# Crystals of space group Imm2 compared by mean nearest-neighbour distance and lattice thermal conductivity at 300 K

I run PET-OMat-S calculations in UPET 0.3.1 for 12 crystals of space group Imm2, and the table shows the resulting mean nearest-neighbour distance and lattice thermal conductivity at 300 K.

```
crystal    mean nearest-neighbour distance (Å)  lattice thermal conductivity at 300 K (W/(m K))
AlB2N3                                  1.6207                                           111.28
AlGa2N3                                 1.9231                                           103.00
Al2Ga3N5                                1.9259                                            80.12
AlIn2N3                                 1.9988                                            59.38
SiGe5                                   2.4492                                            37.79
Al2Ga3P5                                2.3824                                            35.54
Al2Ga3As5                               2.4850                                            25.34
Al2Ga3Sb5                               2.6921                                            24.81
Ga3SbP2                                 2.4304                                            24.61
Ga3Sb2P                                 2.4939                                            15.63
Ga2InAs3                                2.5192                                            14.91
Ga2InSb3                                2.7189                                            10.42
```

Crystals with a larger mean nearest-neighbour distance mostly have a lower lattice thermal conductivity at 300 K, though not without exception. Against this tendency, Al2Ga3As5 has a larger mean nearest-neighbour distance than Ga3SbP2 (2.4850 Å against 2.4304 Å) and yet a higher lattice thermal conductivity at 300 K (25.34 W/(m K) against 24.61 W/(m K)). The lattice thermal conductivity at 300 K ranges from 10.42 W/(m K) for Ga2InSb3 up to 111.28 W/(m K) for AlB2N3. Averaged over the crystals that contain nitrogen, 4 in all, the lattice thermal conductivity at 300 K is 88.45 W/(m K). For the rest it is 23.63 W/(m K).